Calculated volume per atom and formation energy of crystals that contain antimony

Calculations with r2SCAN in the unnamed plane-wave code have given us the volume per atom and formation energy of 8 crystals that contain antimony, which are set out in the table below. No calculation stands behind the mean atomic mass, which we obtained from the formula of each crystal.

| crystal | structure | volume per atom (Å³) | mean atomic mass (u) | formation energy (eV/atom) |
|---|---|---|---|---|
| Ga4BiSbAsP | Cm | 25.78 | 89 | -0.22 |
| MgGeSb2 | Pna2_1 | 31.51 | 85 | -0.13 |
| AuSb4 | C2/c | 27.77 | 137 | 0.10 |
| K3SbS4 | I-43m | 29.09 | 46 | -1.08 |
| BaCa3Sb2O | I4mm | 28.57 | 74 | -1.87 |
| LiSbSe2 | Cmme | 23.23 | 72 | -0.69 |
| In2BSb2As | Imm2 | 26.65 | 93 | 0.10 |
| Ga6BiSb5 | P-4m2 | 29.34 | 103 | -0.19 |

Of all the entries, MgGeSb2 shows the largest volume per atom, namely 31.51 Å³, and LiSbSe2 the smallest, namely 23.23 Å³. We see no clear relation between the volume per atom and the mean atomic mass in this table. Although the volume per atom of K3SbS4 (29.09 Å³) is very close to that of Ga6BiSb5 (29.34 Å³), the two differ clearly in mean atomic mass, with 46 u against 103 u.